### Computed density, band gap and mean nearest-neighbour distance for a set of crystals of space group I-4m2

The table lists the density, band gap and mean nearest-neighbour distance of 10 crystals of space group I-4m2, calculated with WC in GPAW 26.7.0. The mean atomic mass column follows directly from each formula.

| crystal | mean atomic mass (u) | density (g/cm³) | band gap (eV) | mean nearest-neighbour distance (Å) |
|---|---|---|---|---|
| YGa3Pt | 98.6 | 9.11 | 0.0 | 2.600 |
| AlGa2As3 | 65.2 | 4.71 | 0.8 | 2.461 |
| Ga3SbAs2 | 80.1 | 5.36 | 0.0 | 2.508 |
| SrLiGaP2 | 45.2 | 3.85 | 0.7 | 2.619 |
| AlGa2P3 | 43.2 | 3.49 | 1.5 | 2.370 |
| AlGa2Sb3 | 88.6 | 5.12 | 0.4 | 2.652 |
| Ga3As2P | 65.0 | 4.87 | 0.7 | 2.424 |
| Ga3As2N | 62.2 | 5.53 | 0.0 | 2.257 |
| Sc2GeTe2Se2 | 82.2 | 5.44 | 0.2 | 2.753 |
| Al2BAsP2 | 33.6 | 3.10 | 0.6 | 2.231 |

As a rule, a higher density goes with a smaller band gap, though not in every case. AlGa2As3 and Al2BAsP2 do not fit. The density is higher for AlGa2As3 (4.71 g/cm³ against 3.10 g/cm³), while the band gap of AlGa2As3 is larger (0.8 eV against 0.6 eV). The mean band gap is 0.9 eV among the 4 crystals that contain phosphorus and 0.2 eV among the rest. Calculations of this kind do not show whether all of these crystals can be made. Some exist only on paper.